The table lists the net spin moment per atom and band gap on the k-point mesh of 9 crystals that contain manganese, which I calculated with r2SCAN in VASP. The calculations start from structures previously relaxed with PBE+U. Zero stands for any gap under 0.1 eV. Only the mean atomic mass is not a calculated quantity here, since it follows from the formula.

\begin{tabular}{lrrr}
\hline
crystal & net moment per atom (μB) & gap on the k-point mesh (eV) & mean atomic mass (u) \\
\hline
La2MnO4 (P4\_2/ncm) & 0.00 & 0.8 & 57 \\
MnZnSnO4 (Pnma) & 0.00 & 0.0 & 43 \\
RbMnO2 (P1) & 0.00 & 2.3 & 43 \\
Ca7MnPt2O12 (R32) & 0.23 & 2.1 & 42 \\
NaMnAg2F6 (P2\_1/c) & 0.40 & 1.0 & 41 \\
MnCoCuF6 (P-31c) & 0.11 & 0.0 & 32 \\
V2MnFe2O8 (Cmce) & 0.23 & 0.0 & 31 \\
MgMn7O12 (R-3) & 1.35 & 0.0 & 30 \\
Mg3Mn2O7 (Cmc2\_1) & 0.50 & 1.3 & 25 \\
\hline
\end{tabular}

Crystals with a higher mean atomic mass mostly have a smaller net spin moment per atom. An exception to this tendency: Ca7MnPt2O12 has a mean atomic mass of 42 u, above the 32 u of MnCoCuF6, but its net spin moment per atom (0.23 μB) is larger than that of MnCoCuF6 (0.11 μB).